Calculated effective electron mass and minimum direct gap of crystals that contain yttrium

Here we collect the effective electron mass and minimum direct gap of 7 crystals that contain yttrium. The values come from calculations with mBJ, run in VASP. The crystal structures had been relaxed with PBE before these calculations. The column for mean atomic mass does not come from the calculations. It is taken from the formula.

| crystal | structure | electron mass (mₑ) | mean atomic mass (u) | minimum direct gap (eV) |
|---|---|---|---|---|
| YScO3 | R3c | 2.181 | 36.4 | 5.75 |
| YAlN2 | P3m1 | 0.320 | 36.0 | 3.56 |
| Y2ScAlO6 | P4/mmm | 0.638 | 34.6 | 3.51 |
| YAlGa2N4 | Pm | 0.256 | 38.9 | 3.00 |
| YAlN2 | R-3m | 0.406 | 36.0 | 2.95 |
| YScIn2N4 | Pmm2 | 0.276 | 52.4 | 2.38 |
| Y2ScInN4 | I4/mmm | 0.227 | 49.2 | 1.38 |

YScO3 has the largest effective electron mass in the table, 2.181 mₑ. Y2ScInN4 has the smallest, 0.227 mₑ. The minimum direct gap tends to follow the effective electron mass. When the effective electron mass is larger, the minimum direct gap is mostly larger. An exception is Y2ScAlO6. Its effective electron mass of 0.638 mₑ is larger than the 0.320 mₑ of YAlN2 (P3m1). Its minimum direct gap of 3.51 eV is smaller than the 3.56 eV of YAlN2 (P3m1).